## Calculated values of band gap and volume per atom for crystals of space group P4mm that contain oxygen

In the following table you will find 8 crystals of space group P4mm that contain oxygen together with their band gap and volume per atom. All of these numbers were calculated with LDA in Quantum ESPRESSO.

\begin{tabular}{lrr}
\hline
crystal & band gap (eV) & volume per atom (Å³) \\
\hline
MgTiO3 & 2.85 & 11.7 \\
Ba2HfTiO6 & 2.49 & 13.3 \\
CaTiO3 & 2.21 & 11.2 \\
Sr2ZrTiO6 & 1.99 & 12.7 \\
PbTiO3 & 1.56 & 12.0 \\
CaSnO2 & 1.55 & 16.5 \\
MgSnO2 & 1.43 & 16.7 \\
SrSnO2 & 1.07 & 15.9 \\
\hline
\end{tabular}

The band gap ranges from 1.07 eV for SrSnO2 to 2.85 eV for MgTiO3. On the whole, the band gap is smaller where the volume per atom is larger, though not in every case. The tendency does not hold for Ba2HfTiO6 and PbTiO3. The volume per atom of Ba2HfTiO6 is 13.3 Å³ and that of PbTiO3 is 12.0 Å³, but the band gap of Ba2HfTiO6, 2.49 eV, is larger than the 1.56 eV of PbTiO3. Going down a group does not change the band gap in one direction here: MgSnO2 1.43 eV, CaSnO2 1.55 eV, SrSnO2 1.07 eV. The 5 crystals that contain titanium have a mean band gap of 2.22 eV, the others one of 1.35 eV.

The volumes here come from LDA, which usually makes them slightly smaller than measured and the densities slightly too high.